# Table of Young's modulus, Debye temperature, longitudinal speed of sound and Poisson's ratio for crystals of two elements

This table gives Young's modulus, Debye temperature, longitudinal speed of sound and Poisson's ratio for 11 crystals of two elements, all values calculated with PET-OMat-S in UPET 0.3.1.

| crystal | structure | Young's modulus (GPa) | elastic Debye temperature (K) | longitudinal speed of sound (km/s) | Poisson's ratio |
|---|---|---|---|---|---|
| Pt3N | P6_322 | 64.24 | 157.10 | 3.719 | 0.451 |
| Cu3Au | Cu3Au type | 113.54 | 262.68 | 4.046 | 0.366 |
| PtW | P4/nmm | 230.10 | 276.09 | 4.285 | 0.348 |
| Ta5Mo3 | R32 | 207.00 | 301.50 | 4.728 | 0.336 |
| In2Ni | I4/mcm | 56.47 | 198.70 | 3.191 | 0.335 |
| Ni3Cu | Cu3Au type | 208.03 | 442.32 | 5.727 | 0.320 |
| CaGe2 | R-3m | 84.75 | 326.66 | 4.730 | 0.210 |
| CaGe2 | P6_3mc | 85.61 | 328.52 | 4.757 | 0.209 |
| ScN | rock salt | 361.86 | 869.13 | 9.683 | 0.192 |
| Co3Ru | Cu3Au type | 242.93 | 472.18 | 5.039 | 0.138 |
| FeRu | P4/mmm | 287.72 | 495.99 | 5.247 | 0.094 |

In2Ni has the lowest Young's modulus (56.47 GPa), and ScN the highest (361.86 GPa). The Debye temperature broadly follows the Young's modulus: crystals whose Young's modulus is higher mostly have a higher Debye temperature. PtW departs from this: its Young's modulus is higher than that of CaGe2 (P6_3mc) (230.10 GPa against 85.61 GPa), yet its Debye temperature is lower (276.09 K against 328.52 K).